### Crystals of space group R3m, band gaps

This entry collects band gaps of 6 crystals of space group R3m. We calculated everything with WC, using FLEUR. Structures come from an earlier relaxation with r2SCAN. For the mean atomic mass, the formula is all we need, so it isn't a result of the calculations.

| crystal | mean atomic mass (u) | band gap (eV) |
|---|---|---|
| MgZnSe2 | 61.91 | 1.511 |
| YNbNi2Sn2 | 89.44 | 0.401 |
| YTaNi2Sn2 | 104.11 | 0.332 |
| YVNi2Sn2 | 82.44 | 0.364 |
| Si3Ge | 39.22 | 0.431 |
| CdS | 72.23 | 0.968 |

Mean atomic mass and band gap tend to move in opposite directions here: where the mean atomic mass is higher, the band gap is mostly smaller. MgZnSe2 and Si3Ge don't fit this. The mean atomic mass of MgZnSe2 is higher (61.91 u vs. 39.22 u), but its band gap of 1.511 eV is larger than the 0.431 eV of Si3Ge. The band gap shows no steady trend down the group: YVNi2Sn2 0.364 eV, YNbNi2Sn2 0.401 eV, YTaNi2Sn2 0.332 eV. Of all crystals in the table, MgZnSe2 has the largest band gap (1.511 eV) and YTaNi2Sn2 the smallest band gap (0.332 eV).

Calculated band gaps with WC are, as a rule, smaller than what is measured. These results don't settle whether each crystal can be made. Some of them exist only on paper.